We calculated the minimum direct gaps of 11 crystals that contain molybdenum with r2SCAN+rVV10 in VASP 6.6.1. The results are collected in the table below. The structures used here are not relaxed with the same method. They were relaxed earlier with rev-vdW-DF2. The column with the mean atomic mass was not calculated. It is obtained from the formula of each crystal.

```
crystal	structure	mean atomic mass (u)	minimum direct gap (eV)
WMoSe4	P-6m2	99.3	1.4
WMo3Se8	Imm2	92.0	1.3
WMoSe4	Pmmn	99.3	1.3
Mo2Te3S	P3m1	101.1	0.6
WMoSeS3	Pm	75.8	1.7
WMoTeSe3	P3m1	107.4	0.7
Mo4Te5Se3	P3m1	104.9	0.9
WMoO4	P-6m2	57.3	1.5
Mo2Te3Se	Imm2	108.9	0.9
WMo3S8	Imm2	60.7	1.6
WMo3Te8	Imm2	124.4	1.0
```

Crystals with a higher mean atomic mass mostly have a smaller minimum direct gap. This is a tendency, not a strict rule. The tendency does not hold for WMo3Te8 and Mo2Te3S. For WMo3Te8, the mean atomic mass is 124.4 u and the minimum direct gap is 1.0 eV. For Mo2Te3S, they are 101.1 u and 0.6 eV. So WMo3Te8 has the higher mean atomic mass but the larger minimum direct gap. Of all crystals in the table, WMoSeS3 has the largest minimum direct gap and Mo2Te3S the smallest. For WMoSe4 (P-6m2) and Mo2Te3S, the mean atomic mass is 99.3 u and 101.1 u, respectively, which is nearly the same. The minimum direct gap is 1.4 eV and 0.6 eV, which is clearly different. The 5 crystals that contain tellurium have a mean minimum direct gap of 0.8 eV. The mean for the other crystals is 1.5 eV.